The mean nearest-neighbour distance and ionisation energy of 9 films that contain mercury were calculated with GPAW 26.7.0 at the PBEsol level and are collected in the table.

```
crystal           crystal structure    film  mean nearest-neighbour distance (Å)  ionisation energy (eV)
Zn2CdHgS4(010)                   Cm   5.9 Å                                 2.32                   6.045
Cd2HgSeS2(11-20)               P3m1   4.2 Å                                 2.47                   5.723
Cd2HgTeS2(11-20)               P3m1   4.3 Å                                 2.50                   5.582
HgS(110)                zinc blende  16.7 Å                                 2.51                   5.538
ZnHgTeSe(11-20)                 R3m   4.3 Å                                 2.48                   5.394
CdHgTeS(11-20)                  R3m   8.7 Å                                 2.57                   5.357
CdHgTeSe(11-20)                 R3m   6.7 Å                                 2.65                   5.271
CsYHgSe3(110)                  Cmcm  12.2 Å                                 2.79                   5.246
K4HgP2(11-20)                  R-3m  11.2 Å                                 2.83                   2.727
```

At the top end, K4HgP2(11-20) reaches a mean nearest-neighbour distance of 2.83 Å, and at the bottom end Zn2CdHgS4(010) has 2.32 Å. On the whole, the mean nearest-neighbour distance is smaller where the ionisation energy is higher. The tendency does not hold for Cd2HgTeS2(11-20) against ZnHgTeSe(11-20): the ionisation energy is higher for Cd2HgTeS2(11-20) (5.582 eV against 5.394 eV), whereas its mean nearest-neighbour distance is larger (2.50 Å against 2.48 Å).